Here the calculated mean nearest-neighbour distance and lattice parameter c are shown for 14 crystals with the wurtzite structure. The values come from MS2 calculations carried out in VASP.

```json
[
  {"crystal": "InSb", "mean nearest-neighbour distance (Å)": 2.819, "c (Å)": 7.556},
  {"crystal": "CdTe", "mean nearest-neighbour distance (Å)": 2.820, "c (Å)": 7.543},
  {"crystal": "MgTe", "mean nearest-neighbour distance (Å)": 2.795, "c (Å)": 7.448},
  {"crystal": "AlSb", "mean nearest-neighbour distance (Å)": 2.671, "c (Å)": 7.165},
  {"crystal": "InAs", "mean nearest-neighbour distance (Å)": 2.638, "c (Å)": 7.072},
  {"crystal": "InP", "mean nearest-neighbour distance (Å)": 2.555, "c (Å)": 6.852},
  {"crystal": "MgSe", "mean nearest-neighbour distance (Å)": 2.570, "c (Å)": 6.808},
  {"crystal": "BiSb", "mean nearest-neighbour distance (Å)": 2.963, "c (Å)": 6.580},
  {"crystal": "TaN", "mean nearest-neighbour distance (Å)": 1.960, "c (Å)": 6.110},
  {"crystal": "NbN", "mean nearest-neighbour distance (Å)": 1.967, "c (Å)": 6.019},
  {"crystal": "InN", "mean nearest-neighbour distance (Å)": 2.164, "c (Å)": 5.733},
  {"crystal": "GaN", "mean nearest-neighbour distance (Å)": 1.935, "c (Å)": 5.147},
  {"crystal": "AlN", "mean nearest-neighbour distance (Å)": 1.885, "c (Å)": 4.973},
  {"crystal": "BeO", "mean nearest-neighbour distance (Å)": 1.641, "c (Å)": 4.367}
]
```

Across most of the table, the crystals with a larger mean nearest-neighbour distance are also the ones with a larger lattice parameter c. This does not hold for BiSb and AlSb. Although BiSb has the larger mean nearest-neighbour distance of the two (2.963 Å against 2.671 Å), its lattice parameter c is smaller, at 6.580 Å against 7.165 Å. The largest mean nearest-neighbour distance in the table belongs to BiSb (2.963 Å), and the smallest to BeO (1.641 Å).